### Point defects in crystals that contain aluminium: calculated outward shift of the neighbours, defect formation energy and maximum shift of a host atom

I ran PET-OMat-S calculations in UPET 0.3.1 for 9 point defects in crystals that contain aluminium and collected their outward shift of the neighbours, defect formation energy and maximum shift of a host atom in the table below.

```
crystal     crystal structure                                                       defect  mean outward shift of neighbours (Å)  defect formation energy (eV)  max. shift of a host atom (Å)
InAlSb2                   R3m         Sb vacancy (next to 1 Al and 3 In), cell of 27 atoms                                 -0.30                         1.928                          0.579
Ti2AlCu                P4/mmm  Cu-on-Ti antisite (next to 8 Al and 4 Ti), cell of 32 atoms                                 -0.04                         0.666                          0.086
Ta3Al5                 P4/mmm                   Ta vacancy (site 1 of 3), cell of 31 atoms                                 -0.04                         1.610                          0.139
Al4CoCu2Ir               Cmm2                   Al vacancy (site 3 of 3), cell of 31 atoms                                 -0.03                         2.475                          0.119
Ti3Al                P6_3/mmc                          Al-on-Ti antisite, cell of 24 atoms                                 -0.01                        -0.673                          0.061
ScAl3Ga2N6                 Cm                    N vacancy (site 2 of 6), cell of 35 atoms                                  0.01                         3.375                          0.203
Al2In2As3P                R3m    P-on-Al antisite (next to 1 As and 3 P), cell of 32 atoms                                  0.02                         2.414                          0.154
Zr2AlC               P6_3/mmc                                  C vacancy, cell of 31 atoms                                  0.06                         2.918                          0.071
ScAl2InN4                P2/m                                 Sc vacancy, cell of 31 atoms                                  0.13                         7.550                          0.142
```

The defect formation energy ranges from -0.673 eV for the Al-on-Ti antisite in Ti3Al to 7.550 eV for the Sc vacancy in ScAl2InN4. The data show a positive link between outward shift of the neighbours and defect formation energy, although some crystals may not follow it. Not every crystal fits. Compared with the Sb vacancy in InAlSb2, the Al-on-Ti antisite in Ti3Al has a larger outward shift of the neighbours (-0.01 Å versus -0.30 Å) but a lower defect formation energy (-0.673 eV versus 1.928 eV). Averaged over the 3 crystals that contain indium, the defect formation energy is 3.964 eV, against 1.729 eV for the rest.